## Calculated density, effective electron mass and mean nearest-neighbour distance of crystals that contain oxygen

Each row gives the density, effective electron mass and mean nearest-neighbour distance of one of 7 crystals that contain oxygen, as calculated with revPBE+D3(BJ) in Quantum ESPRESSO.

| crystal | density (g/cm³) | electron mass (mₑ) | mean nearest-neighbour distance (Å) |
|---|---|---|---|
| CaO (rock salt) | 3.412 | 0.57 | 2.39 |
| SrO (rock salt) | 5.032 | 0.53 | 2.58 |
| Ca4SO3 (Pm-3m) | 3.088 | 0.51 | 2.53 |
| BaO (rock salt) | 5.929 | 0.51 | 2.78 |
| MgO (rock salt) | 3.624 | 0.36 | 2.10 |
| KBiO2 (P4mm) | 6.735 | 0.32 | 2.34 |
| MgGeO3 (P4mm) | 4.243 | 0.25 | 1.87 |

- The largest effective electron mass in the table belongs to CaO (0.57 mₑ), the smallest to MgGeO3 (0.25 mₑ).
- Crystals with a larger effective electron mass mostly have a larger mean nearest-neighbour distance as well.
- The tendency fails for CaO and BaO. Although CaO has the larger effective electron mass (0.57 mₑ against 0.51 mₑ), its mean nearest-neighbour distance is smaller (2.39 Å against 2.78 Å).
- Replacing one element by the next one down its group does not change the effective electron mass in one direction: MgO 0.36 mₑ, CaO 0.57 mₑ, SrO 0.53 mₑ, BaO 0.51 mₑ.